Calculated band gap and effective hole mass for crystals that contain nitrogen

Calculated with PBE in Quantum ESPRESSO, the band gap and effective hole mass of 6 crystals that contain nitrogen are collected in the table below. Before these calculations, all structures were relaxed with PBEsol. Mean atomic masses in the table follow from the formulas and are not results of the calculations. Whether every crystal listed here can actually be made is not settled by these calculations. Some are known only on paper.

```
crystal	mean atomic mass (u)	band gap (eV)	hole mass (mₑ)
Al2GaN3 (I4/mmm)	28	2.6	0.7
Y3Sc2InN6 (P2/m)	46	0.6	0.5
Sc2AlGaInN5 (C2/m)	37	1.0	0.7
Sc2AlN3 (Cmc2_1)	26	0.8	0.4
B3AsPN (P3m1)	25	0.3	0.3
Al2InN3 (Cmc2_1)	35	2.3	0.6
```

With 2.6 eV, Al2GaN3 has the largest band gap listed, while B3AsPN has the smallest at 0.3 eV. As a rule, a larger effective hole mass goes with a larger band gap in this table, though not in every case. Not every pair follows this. For Y3Sc2InN6, the effective hole mass is larger than for Sc2AlN3 (0.5 mₑ against 0.4 mₑ), but the band gap is smaller (0.6 eV against 0.8 eV).